### Computed minimum direct gaps for crystals that contain yttrium

The values in this table come from G0W0@r2SCAN calculations in VASP 6.6.1 and cover the minimum direct gaps of 6 crystals that contain yttrium. Before these calculations, we relax all crystal structures with r2SCAN. The mean atomic mass column derives from the formula of each crystal, not from the calculations.

| crystal | structure | minimum direct gap (eV) | mean atomic mass (u) |
|---|---|---|---|
| LiYS2 | I-42d | 4.964 | 40 |
| Y3NbO7 | Cmcm | 4.774 | 43 |
| YCuO2 | P6_3/mmc | 3.737 | 46 |
| BaYSe2F | P4/mmm | 3.337 | 81 |
| YSc2InN4 | C2/m | 2.139 | 44 |
| YSc2In2N5 | R-3m | 2.031 | 48 |

- The largest minimum direct gap belongs to LiYS2 (4.964 eV), the smallest to YSc2In2N5 (2.031 eV).
- The table shows a tendency for the mean atomic mass to decrease as the minimum direct gap increases.
- Counter to this tendency, the mean atomic mass of YCuO2 (46 u) is higher than that of YSc2InN4 (44 u), even though the minimum direct gap of YCuO2 is larger (3.737 eV vs 2.139 eV).